Crystals that contain nitrogen: calculated mean nearest-neighbour distance, density and effective hole mass

Here I collect 9 crystals that contain nitrogen and give their mean nearest-neighbour distance, density and effective hole mass, each calculated with r2SCAN+rVV10 using VASP. These calculations cannot tell us whether every one of these crystals can actually be made. Some are known only on paper.

```
crystal   structure  mean nearest-neighbour distance (Å)  density (g/cm³)  hole mass (mₑ)
Ca3SbN        Pm-3m                                2.622              3.7           0.205
Y6ScInN8       P2/m                                2.386              6.0           0.491
YScInN3        I4mm                                2.271              6.2           0.412
LuYGaN3        Imm2                                2.241              8.3           0.455
BaZrN2       P4/nmm                                2.229              5.9           0.533
YScAlN3        P3m1                                2.217              4.9           0.430
AlGa2BN4       P3m1                                1.770              5.3           0.815
BN             Fmm2                                1.444              2.3           0.929
H2C4SN       P2_1/c                                1.266              1.8           2.330
```

Of all the crystals here, Ca3SbN has the largest mean nearest-neighbour distance (2.622 Å), while H2C4SN has the smallest (1.266 Å). On the whole, the mean nearest-neighbour distance is smaller where the effective hole mass is larger, though not in every case. Compare Y6ScInN8 with YScAlN3. Although Y6ScInN8 has the larger effective hole mass, 0.491 mₑ against 0.430 mₑ, its mean nearest-neighbour distance of 2.386 Å is larger than that of YScAlN3, 2.217 Å.